This table collects calculated values of mean nearest-neighbour distance and formation energy for 9 crystals that contain carbon. The calculations used PBE as implemented in VASP.

| crystal | mean nearest-neighbour distance (Å) | formation energy (eV/atom) |
|---|---|---|
| Hf3CN2 (I4/mmm) | 2.268 | -1.560 |
| Hf3Cr3CN5 (P3m1) | 2.143 | -0.962 |
| Zr2TiC3 (P-3m1) | 2.283 | -0.863 |
| TaNb4C3N2 (Amm2) | 2.244 | -0.620 |
| ZrTa2W3C6 (Cm) | 2.170 | -0.291 |
| HfTa2Si9C12 (P31m) | 1.930 | -0.091 |
| Cd2Co3Ni3C2 (P4mm) | 2.072 | 0.042 |
| Si3SnC4 (P3m1) | 1.916 | 0.120 |
| Si5C3 (Pm) | 1.843 | 0.251 |

Crystals with a higher formation energy tend to have a smaller mean nearest-neighbour distance. The tendency does not hold for TaNb4C3N2 and Hf3Cr3CN5. Although the formation energy is higher for TaNb4C3N2, at -0.620 eV/atom compared with -0.962 eV/atom, its mean nearest-neighbour distance of 2.244 Å is larger than the 2.143 Å of Hf3Cr3CN5.